For 11 crystals of three elements, the table gives the volume per atom and density as calculated with PBE in VASP. The mean atomic mass is not a calculated result. It follows from the formula.

| crystal | structure | volume per atom (Å³) | mean atomic mass (u) | density (g/cm³) |
|---|---|---|---|---|
| ScSbSe3 | cubic perovskite | 27.00 | 81 | 4.96 |
| PtICl | P6_3mc | 41.72 | 119 | 4.74 |
| GeSnP6 | R3m | 20.05 | 47 | 3.90 |
| Zr2TeSe | R-3m | 23.45 | 97 | 6.89 |
| NaTbC | P-6m2 | 25.02 | 65 | 4.29 |
| Si2Ge2P | P6/mmm | 24.91 | 46 | 3.10 |
| ZnBe3Se | P31m | 16.34 | 34 | 3.48 |
| Sc2NF3 | P-4m2 | 11.64 | 27 | 3.83 |
| CdTeSe4 | F-43m | 23.53 | 93 | 6.54 |
| SiBN2 | P4/mmm | 7.34 | 17 | 3.78 |
| InBiO | P4/mmm | 21.37 | 113 | 8.80 |

The volume per atom ranges from 7.34 Å³ for SiBN2 to 41.72 Å³ for PtICl. The volume per atom and the mean atomic mass tend to rise together.

NaTbC and InBiO run against this tendency. NaTbC has the larger volume per atom, 25.02 Å³ against 21.37 Å³, but its mean atomic mass, 65 u, is lower than the 113 u of InBiO. ScSbSe3 and Zr2TeSe deviate too: the larger volume per atom belongs to ScSbSe3 (27.00 Å³, against 23.45 Å³ for Zr2TeSe), but so does the lower mean atomic mass (81 u, against 97 u).

As a rule, PBE yields slightly larger volumes than measured, and hence slightly lower densities.